## Values of minimum direct gaps in crystals with the zinc-blende structure

The table lists the minimum direct gaps of 11 crystals with the zinc-blende structure, calculated with GLLB-SC in GPAW. All structures had been relaxed with PBEsol prior to the calculations reported here. Mean atomic masses in the table follow from the formulas and are not outputs of the calculations.

```
crystal  mean atomic mass (u)  minimum direct gap (eV)
GaSb                       96                      0.3
CdSe                       96                      1.4
HfC                        95                      1.1
ZnSe                       72                      2.4
LiI                        67                      7.4
BSb                        66                      2.9
ZnS                        49                      3.8
TiC                        30                      1.2
BP                         21                      4.1
AlN                        20                      6.4
SiC                        20                      5.6
```

LiI shows the largest minimum direct gap in the table (7.4 eV), while GaSb shows the smallest minimum direct gap (0.3 eV). A larger minimum direct gap tends to go with a lower mean atomic mass, although not in every case. LiI has a larger minimum direct gap than TiC (7.4 eV against 1.2 eV), yet its mean atomic mass is higher, at 67 u against 30 u.